**Computed change in volume per atom and distance to the site's neighbours for point defects in crystals that contain carbon**

Below are LDA values of change in volume per atom and distance to the site's neighbours for 13 point defects in crystals that contain carbon, all calculated with GPAW 26.7.0.

```
crystal  crystal structure                      defect  change in volume (%)  mean distance to neighbours (Å)
C                 P6_3/mmc                    6.25% Co                   6.6                             1.64
GeC7                 P-43m   P-doped, cell of 64 atoms                  -0.8                             1.72
Si4SnC5                 Cm   B-doped, cell of 30 atoms                   1.3                             1.93
Co2C                  Pnnm                     12.5% P                   4.1                             2.05
Al3InC3              P-6m2  Tl-doped, cell of 28 atoms                   0.3                             2.11
Si3Ge2C              I-4m2   N-doped, cell of 30 atoms                   0.6                             2.11
NbSiC2              P6_3mc  Sc-doped, cell of 32 atoms                   0.6                             2.13
Hf2InC            P6_3/mmc                      25% Ta                  -3.3                             2.18
Zr2CS             P6_3/mmc                      25% Hf                  -0.8                             2.26
HfMoCO                P3m1                      25% Nb                  -1.1                             2.26
ScTaC2                Pmmn                       25% B                   2.7                             2.28
WMoC2                P-3m1                    11.1% In                   1.5                             2.30
Si7Ge6C                 Cm                    14.3% Ga                   0.8                             2.43
```

Of all entries, C with 6.25% Co has the largest change in volume per atom, at 6.6 %, and Hf2InC with 25% Ta the smallest change in volume per atom, at -3.3 %. The table shows no clear relation between distance to the site's neighbours and change in volume per atom.